The ionisation energy, electron affinity and minimum direct gap given here for 7 sheets that contain platinum came from HSE06@PBE calculations run in GPAW 26.7.0. Before these calculations, all structures were relaxed with r2SCAN+D3(BJ).

```
crystal             form  ionisation energy (eV)  electron affinity (eV)  minimum direct gap (eV)
PtO2            2 layers                     8.0                     5.0                    3.595
PtSn2S6         2 layers                     6.9                     4.6                    2.545
HfPt2S6         2 layers                     6.7                     4.5                    2.306
PtSnS4      single layer                     6.7                     4.6                    2.576
HfPtS4      single layer                     6.6                     4.9                    2.066
Pt2SnSe4S2  single layer                     6.5                     4.1                    2.513
PtSnSe2S2       3 layers                     6.2                     4.6                    1.847
```

A higher ionisation energy tended to go with a larger minimum direct gap in this table. PtSn2S6 and PtSnS4 did not fit this. The ionisation energy of PtSn2S6 was higher (6.9 eV against 6.7 eV), but its minimum direct gap, 2.545 eV, was smaller than the 2.576 eV of PtSnS4.